## Crystals that contain oxygen: minimum direct gaps

The table below holds 14 crystals that contain oxygen. Its columns give the minimum direct gaps. The values come from calculations with PBE0 in the unnamed code. The geometries come from an earlier relaxation with PBEsol. The mean atomic mass follows from the formula, not from the calculations.

```
crystal,mean atomic mass (u),minimum direct gap (eV)
Sr2ZrTiO6 (P4/mmm),41.03,4.78
ZrHf2O6 (Immm),60.47,5.97
MgO (rock salt),20.15,7.24
LuV4AgO12 (P-1),37.70,3.49
Ba2ZrTiO6 (Pmm2),50.97,5.03
Sr3Zr2TiO9 (Cmmm),42.48,5.22
Ba3Ti2SnO9 (Cmm2),51.36,4.79
Hf2TiO6 (Immm),55.65,4.03
BaTiAl2O6 (R32),33.52,3.61
HfSnO4 (P4/mmm),60.20,3.16
HfTiO4 (P4/mmm),48.39,3.72
ZrHfSn2O6 (R3m),60.31,4.38
Sr2ZrPbO6 (Amm2),56.97,3.44
HfSiO4 (P2_1),45.10,7.06
```

- There is no clear tendency linking the minimum direct gap to the mean atomic mass here.
- LuV4AgO12 and Sr2ZrPbO6 have nearly the same minimum direct gap: 3.49 eV and 3.44 eV. Their mean atomic mass differs clearly: 37.70 u against 56.97 u.
- Of all crystals in the table, MgO has the largest minimum direct gap, at 7.24 eV. The smallest minimum direct gap belongs to HfSnO4, at 3.16 eV.

Keep one limit in mind. Such calculations cannot show that every crystal here can be made. Some have only been described on paper.